Outward shift of the neighbours and gap between filled and empty levels of point defects in crystals that contain fluorine

We ran PBEsol calculations in GPAW for 9 point defects in crystals that contain fluorine, and the table gives their outward shift of the neighbours and gap between filled and empty levels.

```
crystal,crystal structure,defect,mean outward shift of neighbours (Å),gap between filled and empty levels (eV)
WO2F2,–,"F vacancy, sheet, cell of 19 atoms",0.3,0.0
Cs2HF,R-3m,"Cs vacancy, cell of 27 atoms",0.3,0.0
BaClF,P4/nmm,"Ba vacancy, cell of 23 atoms",0.2,0.0
CoF2,P4_2/mnm,"Co vacancy, cell of 23 atoms",0.2,0.0
BaSrF4,P4/mmm,"Ba-on-Sr antisite, cell of 24 atoms",0.1,6.4
NaBF4,Cmcm,"Na vacancy, cell of 35 atoms",0.0,0.0
GaF3,R-3c,"F vacancy, cell of 31 atoms",0.0,0.0
FeF2,P4_2/mnm,"F vacancy, cell of 23 atoms",-0.1,0.0
SrBiS2F,–,"S vacancy (5-fold site), sheet, cell of 19 atoms",-0.9,0.0
```

The outward shifts of the neighbours do not follow the gaps between filled and empty levels in any recognisable pattern.